**Maximum shift of a host atom, defect formation energy and outward shift of the neighbours across oxygen vacancies**

Listed are 13 oxygen vacancies with their maximum shift of a host atom, defect formation energy and outward shift of the neighbours, as calculated with SevenNet-0 in SevenNet.

```
crystal     crystal structure                                               defect  max. shift of a host atom (Å)  defect formation energy (eV)  mean outward shift of neighbours (Å)
LiAl5O8                  Pmna            O vacancy (site 2 of 3), cell of 27 atoms                          0.266                         7.737                                -0.071
LuScSi2O7                  C2            O vacancy (site 4 of 4), cell of 32 atoms                          0.264                         6.701                                -0.261
Zr2HfTiO8               P-42m            O vacancy (3-fold site), cell of 23 atoms                          0.267                         5.870                                 0.072
TaNbO3                     Cm  O vacancy (next to 1 Nb and 2 Ta), cell of 29 atoms                          0.057                         5.838                                -0.015
ZrTiO4                 Pmc2_1  O vacancy (next to 1 Ti and 2 Zr), cell of 23 atoms                          0.502                         5.830                                 0.039
MgZnCdO3                 P3m1  O vacancy (next to 3 Mg and 1 Zn), cell of 35 atoms                          0.310                         5.570                                -0.022
TiO2                     Pnma            O vacancy (3-fold site), cell of 23 atoms                          0.402                         5.338                                 0.115
HfTiPb2O6                I4mm           O vacancy (next to 1 Hf), cell of 29 atoms                          0.307                         5.044                                 0.306
Ba3ZrSnO7                I4mm           O vacancy (next to 1 Sn), cell of 23 atoms                          0.159                         4.514                                -0.099
Zr2SiGeO8                 I-4           O vacancy (next to 1 Ge), cell of 23 atoms                          0.414                         3.743                                -0.412
SrTiSeO2                 P4mm                          O vacancy, cell of 29 atoms                          0.550                         3.715                                 0.537
CsP2H5O8                  P-1            O vacancy (site 8 of 8), cell of 31 atoms                          0.860                         3.382                                -0.693
TaNb2BiO10               Amm2            O vacancy (site 2 of 6), cell of 27 atoms                          0.639                        -1.107                                 0.070
```

The maximum shift of a host atom ranges from 0.057 Å for the O vacancy in TaNbO3 to 0.860 Å for the O vacancy in CsP2H5O8. Where the defect formation energy is higher, the maximum shift of a host atom is mostly smaller.

The O vacancy in ZrTiO4 departs from this. Its defect formation energy is higher than that of the O vacancy in Ba3ZrSnO7 (5.830 eV against 4.514 eV), yet its maximum shift of a host atom is larger (0.502 Å against 0.159 Å). The defect formation energy is higher for the O vacancy in LiAl5O8 (7.737 eV) than for the O vacancy in TaNbO3 (5.838 eV), but the maximum shift of a host atom is larger for the O vacancy in LiAl5O8 (0.266 Å) than for the O vacancy in TaNbO3 (0.057 Å), so this pair is another exception. For the O vacancy in TaNbO3 and the O vacancy in ZrTiO4, the defect formation energy is nearly equal (5.838 eV, 5.830 eV), whereas the maximum shift of a host atom is clearly not (0.057 Å, 0.502 Å). Energies are given for neutral defects, referenced to the pure elements as the source and sink of atoms.